**Crystals that contain oxygen: effective electron mass and band gap**

For 6 crystals that contain oxygen, the effective electron mass and band gap were calculated with r2SCAN, using the unnamed plane-wave code, and are given below. The geometries used here came from an earlier relaxation with PBE. The mean atomic mass in the table was not a result of the calculations but followed from the formula.

```
crystal,structure,electron mass (mₑ),band gap (eV),mean atomic mass (u)
Y2SiGeO7,Cm,0.484,4.99,35.50
Ca3Zn2O5,R-3m,0.372,3.36,33.10
Sr2ZrSnO6,P4/mmm,0.327,3.06,48.12
CaGe2O5,P-1,0.346,3.03,33.17
Zn3CdO4,Pm,0.138,0.72,46.57
Ga3InO6,Cm,0.230,2.28,42.00
```

Of the crystals in the table, Y2SiGeO7 had the largest band gap, at 4.99 eV, and Zn3CdO4 the smallest, at 0.72 eV. In most cases, a larger band gap went with a larger effective electron mass. Sr2ZrSnO6 and CaGe2O5 went against this. With a band gap of 3.06 eV, Sr2ZrSnO6 exceeded CaGe2O5, at 3.03 eV, yet the effective electron mass of Sr2ZrSnO6 was 0.327 mₑ and thus smaller than the 0.346 mₑ of CaGe2O5.